Listed below are the mean nearest-neighbour distance and surface energy of 15 films that contain niobium, each computed at the PET-MAD-S 1.6 level with UPET.

```json
[
  {"crystal": "TaNb2C3(10-10)", "crystal structure": "P-3m1", "film": "8.2 Å", "mean nearest-neighbour distance (Å)": 2.091, "surface energy (J/m²)": 3.497},
  {"crystal": "TiNbB2(100)", "crystal structure": "Pmn2_1", "film": "4.6 Å", "mean nearest-neighbour distance (Å)": 2.036, "surface energy (J/m²)": 3.432},
  {"crystal": "TaNb3V2C6(100)", "crystal structure": "C2/m", "film": "13.8 Å", "mean nearest-neighbour distance (Å)": 2.115, "surface energy (J/m²)": 3.338},
  {"crystal": "TiNbAl2Ru4(10-10)", "crystal structure": "R-3m", "film": "3.7 Å", "mean nearest-neighbour distance (Å)": 2.449, "surface energy (J/m²)": 3.053},
  {"crystal": "NbAl2Ru3(10-10)", "crystal structure": "P-3m1", "film": "15.0 Å", "mean nearest-neighbour distance (Å)": 2.580, "surface energy (J/m²)": 2.929},
  {"crystal": "NbW(010)", "crystal structure": "Cmmm", "film": "6.7 Å", "mean nearest-neighbour distance (Å)": 2.744, "surface energy (J/m²)": 2.855},
  {"crystal": "HfNbAlC(11-20)", "crystal structure": "P-3m1", "film": "4.8 Å", "mean nearest-neighbour distance (Å)": 2.291, "surface energy (J/m²)": 2.528},
  {"crystal": "Nb2V2CN3(010)", "crystal structure": "Cm", "film": "6.1 Å", "mean nearest-neighbour distance (Å)": 1.969, "surface energy (J/m²)": 2.519},
  {"crystal": "NbSi3C4(11-20)", "crystal structure": "R3m", "film": "6.3 Å", "mean nearest-neighbour distance (Å)": 1.844, "surface energy (J/m²)": 2.460},
  {"crystal": "NbSi2(0001)", "crystal structure": "P6_222", "film": "10.9 Å", "mean nearest-neighbour distance (Å)": 2.561, "surface energy (J/m²)": 2.251},
  {"crystal": "NbSiAs(100)", "crystal structure": "P4/nmm", "film": "10.5 Å", "mean nearest-neighbour distance (Å)": 2.583, "surface energy (J/m²)": 1.998},
  {"crystal": "NbWO4(100)", "crystal structure": "Cmmm", "film": "14.0 Å", "mean nearest-neighbour distance (Å)": 1.965, "surface energy (J/m²)": 1.828},
  {"crystal": "TiNbN2(11-20)", "crystal structure": "P3m1", "film": "4.8 Å", "mean nearest-neighbour distance (Å)": 1.959, "surface energy (J/m²)": 1.641},
  {"crystal": "Nb2O5(010)", "crystal structure": "Pmmn", "film": "6.4 Å", "mean nearest-neighbour distance (Å)": 1.865, "surface energy (J/m²)": 0.793},
  {"crystal": "Nb5Se2S2(001)", "crystal structure": "C2/m", "film": "13.8 Å", "mean nearest-neighbour distance (Å)": 2.544, "surface energy (J/m²)": 0.693}
]
```

The surface energy ranged from 0.693 J/m² for Nb5Se2S2(001) to 3.497 J/m² for TaNb2C3(10-10). The mean nearest-neighbour distance and the surface energy did not show any consistent trend with respect to each other in this set. A similar mean nearest-neighbour distance did not imply a similar surface energy: NbSi3C4(11-20) (1.844 Å) and Nb2O5(010) (1.865 Å) had values of surface energy of 2.460 J/m² and 0.793 J/m², respectively.